Here are the calculated elastic constant C13, volume per atom and band gap of 19 crystals that contain cadmium. Method: PBE, run in VASP.

\begin{tabular}{lrrr}
\hline
crystal & C13 (GPa) & volume per atom (Å³) & band gap (eV) \\
\hline
YCd4BiO4 (P4/mmm) & 46.7 & 19.08 & 0.000 \\
CdZnS2 (I-42d) & 51.4 & 22.93 & 1.415 \\
Cd3TeSe2 (P-3m1) & 40.9 & 25.32 & 0.000 \\
CdPb3S4 (R-3m) & 42.8 & 25.40 & 0.719 \\
InCd (WC type) & 29.6 & 25.67 & 0.000 \\
CdHgS2 (P-4m2) & 46.9 & 26.55 & 0.222 \\
CdPbSe2 (R-3m) & 40.3 & 26.70 & 0.464 \\
Cd2SeS (P-4m2) & 43.2 & 27.90 & 0.703 \\
CdHgSeS (P3m1) & 32.3 & 28.44 & 0.000 \\
CdPbTeSe (R3m) & 36.7 & 29.25 & 0.153 \\
HgCdSe2 (R3m) & 29.5 & 30.33 & 0.000 \\
CdHg2Se3 (P3m1) & 29.2 & 30.51 & 0.000 \\
ZnCd3Te2Se2 (P3m1) & 27.7 & 31.32 & 0.221 \\
Zn2CdTe3 (P3m1) & 23.6 & 31.74 & 0.703 \\
CdPbTe2 (R-3m) & 32.5 & 31.94 & 0.000 \\
Mg2BeCd2Te5 (R3m) & 25.3 & 32.77 & 1.342 \\
ZnCd3HgTe5 (R3m) & 23.4 & 35.00 & 0.194 \\
Cs2CdCl4 (I4/mmm) & 10.7 & 35.43 & 3.138 \\
HgCdTe2 (P3m1) & 21.5 & 36.62 & 0.000 \\
\hline
\end{tabular}

A larger volume per atom tends to go with a lower elastic constant C13. Not all crystals follow this. CdHgS2 has a larger volume per atom than Cd3TeSe2, 26.55 Å³ against 25.32 Å³. Its elastic constant C13, 46.9 GPa, is still higher than the 40.9 GPa of Cd3TeSe2. Cd2SeS and InCd are also an exception. Cd2SeS has the larger volume per atom (27.90 Å³ against 25.67 Å³), but its elastic constant C13 is higher: 43.2 GPa against 29.6 GPa. In elastic constant C13, Cs2CdCl4 sits at the bottom with 10.7 GPa. CdZnS2 sits at the top with 51.4 GPa. The mean elastic constant C13 is 43.3 GPa for the 5 crystals that contain sulfur and 29.8 GPa for the rest.

PBE usually gives volumes slightly larger than measured, so densities come out slightly too low. Calculations like these cannot tell whether each crystal can be made. Some of them exist only on paper.